**Table of surface energy, work function and mean nearest-neighbour distance for films with (001) faces**

Calculated surface energy, work function and mean nearest-neighbour distance of 11 films with (001) faces (PBEsol, GPAW).

| crystal | crystal structure | film | surface energy (J/m²) | work function (eV) | mean nearest-neighbour distance (Å) |
|---|---|---|---|---|---|
| Zr2TiN3(001) | Immm | 4.7 Å | 3.01 | 3.1 | 2.144 |
| TaAs2(001) | C2/m | 20.2 Å | 2.07 | 5.0 | 2.576 |
| TiB(001) | Pnma | 4.5 Å | 3.31 | 3.9 | 1.960 |
| CoGe(001) | P2_13 | 6.8 Å | 1.60 | 4.6 | 2.335 |
| NiCu(001) | P4/nmm | 14.1 Å | 1.83 | 4.7 | 2.453 |
| CuAuSn(001) | I4/mmm | 6.4 Å | 0.76 | 4.5 | 2.718 |
| PtGe(001) | Pnma | 12.2 Å | 1.39 | 4.6 | 2.483 |
| FeNi(001) | Pmma | 12.9 Å | 2.41 | 4.6 | 2.444 |
| GeSb(001) | rock salt | 5.7 Å | 0.27 | 4.6 | 2.710 |
| Ga3Os(001) | P4_2/mnm | 13.5 Å | 2.13 | 4.6 | 2.461 |
| Al2Ga(001) | C2/c | 4.6 Å | 0.81 | 4.3 | 2.848 |

On the whole, the surface energy is lower where the mean nearest-neighbour distance is larger. Compared with CoGe(001), Ga3Os(001) has the larger mean nearest-neighbour distance (2.461 Å against 2.335 Å), yet its surface energy of 2.13 J/m² is higher than the 1.60 J/m² of CoGe(001). The mean nearest-neighbour distance is largest for Al2Ga(001) (2.848 Å) and smallest for TiB(001) (1.960 Å).